Elastic constant C11 and Fermi velocity for crystals that contain gallium

The table below gives calculated elastic constant C11 and Fermi velocity for 10 crystals that contain gallium, obtained with PBEsol as implemented in Quantum ESPRESSO.

```
crystal,C11 (GPa),mean Fermi velocity (×10⁵ m/s)
Li2GaPt (F-43m),111,8.763
Li2GaPd (F-43m),94,8.609
TiGaCu2 (Heusler),174,5.129
GaPd (CsCl type),182,8.905
GaP (rock salt),189,8.337
Ga2CoRu (P4/mmm),309,3.633
ScGaNi2 (Heusler),194,4.760
Ga2Au (antifluorite),103,11.214
Ga2IrRu (Heusler),386,7.454
HfGaAu2 (Heusler),148,8.005
```

There is a broad tendency for a higher Fermi velocity to go with a lower elastic constant C11. GaPd and Li2GaPd go against this tendency. The Fermi velocity of GaPd is higher (8.905 ×10⁵ m/s compared with 8.609 ×10⁵ m/s), but its elastic constant C11, at 182 GPa, is higher than the 94 GPa of Li2GaPd. The same holds for GaP compared with TiGaCu2: although the Fermi velocity of GaP (8.337 ×10⁵ m/s) is higher than that of TiGaCu2 (5.129 ×10⁵ m/s), the elastic constant C11 of GaP is higher, at 189 GPa against 174 GPa. The highest elastic constant C11 in the table belongs to Ga2IrRu (386 GPa), and the lowest to Li2GaPd (94 GPa).